Formation energy and effective electron mass of crystals of four elements

Calculations with r2SCAN in VASP 6.6.1 gave the formation energy and effective electron mass of 9 crystals of four elements shown in the table.

| crystal | structure | formation energy (eV/atom) | electron mass (mₑ) |
|---|---|---|---|
| Cd6Te4SeS | Cm | -0.61 | 0.095 |
| MgHg2PbTe4 | R3m | -0.41 | 0.106 |
| CdSnTeSe | Ima2 | -0.34 | 0.344 |
| CsKPtC2 | P2/c | -0.21 | 0.348 |
| NaLi2LaBi2 | P-3m1 | -0.88 | 0.432 |
| Rb2Pt3Se2S2 | Fmm2 | -0.83 | 0.776 |
| LiYSO | P3m1 | -2.56 | 0.806 |
| MnCu2SiS4 | Pmn2_1 | -0.73 | 1.157 |
| ThHfSi2O8 | I-4m2 | -3.53 | 1.855 |

The largest value of effective electron mass belongs to ThHfSi2O8 (1.855 mₑ), the smallest to Cd6Te4SeS (0.095 mₑ). Formation energy and effective electron mass tend to move in opposite directions across the table. CsKPtC2 and Cd6Te4SeS do not follow this tendency. The formation energy of CsKPtC2 is higher (-0.21 eV/atom vs. -0.61 eV/atom), yet its effective electron mass is larger than that of Cd6Te4SeS (0.348 mₑ vs. 0.095 mₑ). For the 3 entries that contain tellurium, the mean effective electron mass is 0.182 mₑ. It is 0.896 mₑ for all other entries.